## Calculated ionisation energy, band gap and surface energy across films with (11-20) faces that contain phosphorus

In what follows, 9 films with (11-20) faces that contain phosphorus are compared by their ionisation energy, band gap and surface energy, all calculated with PBEsol in VASP.

```
crystal            crystal structure    film  ionisation energy (eV)  band gap (eV)  surface energy (J/m²)
BaSrPI(11-20)                    R3m   9.2 Å                     3.3            1.3                   0.60
LiCrPBr(11-20)                  P3m1   5.3 Å                     4.7            0.3                   0.76
Al2SbP(11-20)                    R3m  10.3 Å                     5.0            0.3                   0.62
AsP(11-20)                       R3m   5.4 Å                     5.0            0.3                   0.64
In3As2P(11-20)                  P3m1   8.5 Å                     5.0            1.0                   0.56
Al4GaSb3P2(11-20)                R3m   4.2 Å                     5.3            1.5                   0.52
AlInAsP(11-20)                  P3m1   8.1 Å                     5.4            1.4                   0.56
Al2In3P5(11-20)                  R3m   4.0 Å                     5.6            1.9                   0.62
GaAlP2(11-20)                   P3m1   3.8 Å                     5.9            2.0                   0.73
```

The ionisation energy ranges from 3.3 eV for BaSrPI(11-20) to 5.9 eV for GaAlP2(11-20). In general, a larger band gap goes together with a higher ionisation energy, though not in every case. An exception appears with BaSrPI(11-20) and Al2SbP(11-20). Although BaSrPI(11-20) has the larger band gap (1.3 eV against 0.3 eV), its ionisation energy of 3.3 eV is lower than the 5.0 eV of Al2SbP(11-20). The 5 crystals that contain aluminium have a mean ionisation energy of 5.4 eV, the others one of 4.5 eV.